For 11 crystals that contain zirconium, the formation energy and density were calculated with PBE using VASP 6.6.1, and the results are given below. Unlike the other columns, the mean atomic mass was obtained from the formula alone.

```
crystal	mean atomic mass (u)	formation energy (eV/atom)	density (g/cm³)
ZrHfW3Mo (R3m)	152.9	-0.1560	13.7
ZrTa3Ge4 (Pmm2)	115.6	-0.2091	10.9
ZrTa2Co8Ir (Cm)	93.1	-0.2613	12.2
ZrTaSi2 (Pmmm)	82.1	-0.3614	8.0
ZrRuPBr (Pmm2)	75.8	-0.6808	5.4
Ca3Zr2Te3S4 (I4mm)	67.8	-1.2761	3.8
ZrHf3O8 (Amm2)	62.9	-3.4908	9.2
Sr4ZrHf2NbO12 (I4/mmm)	54.2	-3.1962	6.4
ZrTi2Mo2N5 (C2/m)	44.9	-1.1175	7.1
Zr2HfTiO8 (I-4)	44.7	-3.3452	6.6
ZrHfSi2O8 (P1)	37.8	-3.0598	2.7
```

The calculated density was highest for ZrHfW3Mo (13.7 g/cm³) and lowest for ZrHfSi2O8 (2.7 g/cm³). Crystals with a higher density mostly had a higher mean atomic mass as well. ZrTi2Mo2N5 and ZrRuPBr did not follow this tendency. ZrTi2Mo2N5 had the higher density of the two (7.1 g/cm³ against 5.4 g/cm³), but its mean atomic mass of 44.9 u was lower than the 75.8 u of ZrRuPBr. The lower density of ZrRuPBr compared with ZrTi2Mo2N5, despite its heavier atoms, came from its larger volume per atom: 23.288 Å³ against 10.433 Å³. The mean density was 10.4 g/cm³ for the 3 crystals that contain tantalum, and 6.9 g/cm³ for the rest.